## Crystals of space group P2 that contain antimony: density, lattice parameter c and formation energy

The entries in the table are the density, lattice parameter c and formation energy of 7 crystals of space group P2 that contain antimony, computed with PBEsol in the unnamed plane-wave code.

```
crystal,density (g/cm³),c (Å),formation energy (eV/atom)
Ge2Sb,6.85,3.9942,0.18
Ge7SnSb4,6.90,4.0579,0.16
Ge5Sn3Sb4,7.02,4.1924,0.13
GeSn7Sb4,7.23,4.3833,0.03
Sn2Sb,7.28,4.4083,0.01
Al2Ga2Sb2PN,4.76,5.6873,-0.14
Al2Ga2SbAs2P,4.37,5.7355,-0.30
```

The formation energy and the lattice parameter c put the crystals in precisely opposite sequences. If we separate the 4 crystals that contain germanium from the others, their mean lattice parameter c is 4.1570 Å against 5.2770 Å.